In this example we look at 8 films that contain oxygen. For each of them the table gives the ionisation energy and minimum direct gap, all calculated with PBE+D4 using CP2K.

<table>
<tr><th>crystal</th><th>crystal structure</th><th>film</th><th>ionisation energy (eV)</th><th>minimum direct gap (eV)</th></tr>
<tr><td>ZnO(10-10)</td><td>–</td><td>8 Å, O at the surface</td><td>5.89</td><td>1.00</td></tr>
<tr><td>Bi2TeO2(101)</td><td>I4/mmm</td><td>7.7 Å</td><td>4.23</td><td>1.10</td></tr>
<tr><td>Bi2SeO2(101)</td><td>I4/mmm</td><td>3.7 Å</td><td>5.08</td><td>1.95</td></tr>
<tr><td>Li2In2S3O(11-20)</td><td>–</td><td>8 Å, O at the surface</td><td>5.79</td><td>2.28</td></tr>
<tr><td>MgO(11-20)</td><td>P6_3/mmc</td><td>5.2 Å</td><td>5.14</td><td>2.88</td></tr>
<tr><td>KBrO3(11-20)</td><td>R3m</td><td>5.9 Å</td><td>6.55</td><td>4.21</td></tr>
<tr><td>CaSO4(110)</td><td>F-43m</td><td>12.0 Å</td><td>7.26</td><td>4.62</td></tr>
<tr><td>Al2O3(0001)</td><td>R-3c</td><td>8.7 Å</td><td>6.61</td><td>5.06</td></tr>
</table>

The ionisation energy and the minimum direct gap generally go up together here: where the ionisation energy is higher, the minimum direct gap is usually larger too. The comparison of ZnO(10-10) with Bi2SeO2(101) goes against the trend. Although ZnO(10-10) has the higher ionisation energy of the two, 5.89 eV rather than 5.08 eV, its minimum direct gap is smaller: 1.00 eV against 1.95 eV. If we sort the table by ionisation energy, CaSO4(110) comes out on top with 7.26 eV, and Bi2TeO2(101) sits at the bottom with 4.23 eV.